# Calculated maximum atomic spin moment and band gap on the k-point mesh of crystals that contain oxygen

The table covers 7 crystals that contain oxygen. Its columns give the maximum atomic spin moment and band gap on the k-point mesh, as calculated with PBE+U in VASP 6.6.1. Gaps under 0.1 eV are given as zero. The mean atomic mass comes from the formula alone, not from the calculations.

```
crystal      structure  max. spin moment of an atom (μB)  gap on the k-point mesh (eV)  mean atomic mass (u)
GdCuO2            Ibam                              6.86                          0.00                 63.20
CaMn3Ir4O12       Im-3                              4.22                          0.00                 58.29
Ca2YFe3O8       P4/mmm                              4.17                          1.98                 33.18
Rb3Ni2O4            Cc                              1.99                          1.33                 48.64
Ni3PO7             R3m                              1.92                          0.17                 29.00
Ni2N2O7           C2/m                              1.80                          0.00                 23.40
Ni4GeO7           P6_3                              1.77                          1.08                 34.95
```

No clear link between the maximum atomic spin moment and the band gap on the k-point mesh appears in these data. CaMn3Ir4O12 and Ca2YFe3O8 show how the band gap on the k-point mesh can differ at a similar maximum atomic spin moment. The maximum atomic spin moment is 4.22 μB and 4.17 μB. The band gap on the k-point mesh is 0.00 eV and 1.98 eV.